Computed density, mean nearest-neighbour distance and formation energy, crystals that contain tellurium

The table below gives calculated density, mean nearest-neighbour distance and formation energy for 16 crystals that contain tellurium, obtained with MACE-MPA-0 as implemented in MACE. Mean atomic mass depends only on the formula, so it is listed as given rather than computed.

| crystal | structure | density (g/cm³) | mean nearest-neighbour distance (Å) | mean atomic mass (u) | formation energy (eV/atom) |
|---|---|---|---|---|---|
| Cu6BiSbTe8 | Amm2 | 6.2 | 2.627 | 108.30 | -0.0824 |
| BiSb3Te4Se2 | Cm | 6.2 | 2.916 | 124.26 | -0.2207 |
| Zr2SiGeTe8 | Pmmm | 5.7 | 2.794 | 108.66 | -0.2713 |
| PdTeSe | P2_13 | 7.7 | 2.676 | 104.33 | -0.3245 |
| HgPt2Te3 | P-3m1 | 10.3 | 2.696 | 162.26 | -0.3698 |
| Lu2SnTe | I-42d | 6.2 | 2.955 | 149.06 | -0.4171 |
| Pb6TeSe2S3 | P4/mmm | 7.5 | 3.050 | 135.41 | -0.5004 |
| NaBiTe2 | Fdd2 | 5.9 | 3.040 | 121.79 | -0.5314 |
| Zn3CdTe2S2 | P-4m2 | 5.0 | 2.530 | 78.48 | -0.5682 |
| NaBiTe2 | R-3m | 6.0 | 3.198 | 121.79 | -0.5797 |
| MgCd2Te3 | Pm | 4.8 | 2.848 | 105.32 | -0.6255 |
| La4P2Te3 | P-6m2 | 5.2 | 3.118 | 111.15 | -0.9996 |
| Mg4TeSeS2 | P3m1 | 2.8 | 2.542 | 45.99 | -1.2074 |
| KLuTe2 | R-3m | 5.6 | 3.175 | 117.32 | -1.3784 |
| ZrTeO5 | Amm2 | 4.7 | 1.951 | 42.69 | -1.9606 |
| Hf2TeSO2 | P2_1 | 9.1 | 2.285 | 91.44 | -2.3117 |

Sorting the table by mean nearest-neighbour distance shows that the mean atomic mass is mostly higher where the mean nearest-neighbour distance is larger, though not in every case. One counter-example is La4P2Te3, whose mean nearest-neighbour distance of 3.118 Å is larger than the 2.696 Å of HgPt2Te3. Even so, its mean atomic mass is lower, at 111.15 u compared with 162.26 u. The largest mean nearest-neighbour distance in the table belongs to NaBiTe2 (R-3m) (3.198 Å), and the smallest to ZrTeO5 (1.951 Å).